## Calculated formation energy, volume per atom, density and band gap for crystals of 5 elements

We calculated the formation energy, volume per atom, density and band gap of 8 crystals of 5 elements with PBEsol, using the unnamed plane-wave code. The results are listed below.

```
crystal	structure	formation energy (eV/atom)	volume per atom (Å³)	density (g/cm³)	band gap (eV)
SrHfTiPbO6	I-4	-2.90	12.750	8.04	2.546
ZnBe2CdTeSe3	Cm	-0.59	21.984	5.29	1.619
AlGaAg2As2I2	C2	-0.18	28.147	5.28	0.565
Zn2CdSn3Se3S3	P31m	-0.40	27.981	4.61	0.456
AlGa3SbAsP2	Amm2	-0.31	22.710	4.52	0.437
Al2In2SbAs2P	Cmmm	-0.05	21.140	5.76	0.000
Hf2CoNiPt2Si4	Cm	-0.81	14.372	11.29	0.000
Zr3HfSi4Se2S2	I4mm	-1.23	17.239	6.31	0.000
```

The volume per atom and the density tend to move in opposite directions: a larger volume per atom usually comes with a lower density. AlGaAg2As2I2 and AlGa3SbAsP2 go against this tendency. AlGaAg2As2I2 has the larger volume per atom (28.147 Å³ against 22.710 Å³), yet its density is higher: 5.28 g/cm³ against 4.52 g/cm³. AlGaAg2As2I2 is denser than AlGa3SbAsP2 even though its atoms take up more room. The reason is the heavier atoms of AlGaAg2As2I2, with a mean atomic mass of 90 u against 62 u. The mean density is 8.55 g/cm³ among the 3 crystals that contain hafnium and 5.09 g/cm³ among the rest. The density ranges from 4.52 g/cm³ for AlGa3SbAsP2 to 11.29 g/cm³ for Hf2CoNiPt2Si4.

Expect band gaps from PBEsol to be smaller than measured band gaps in most cases.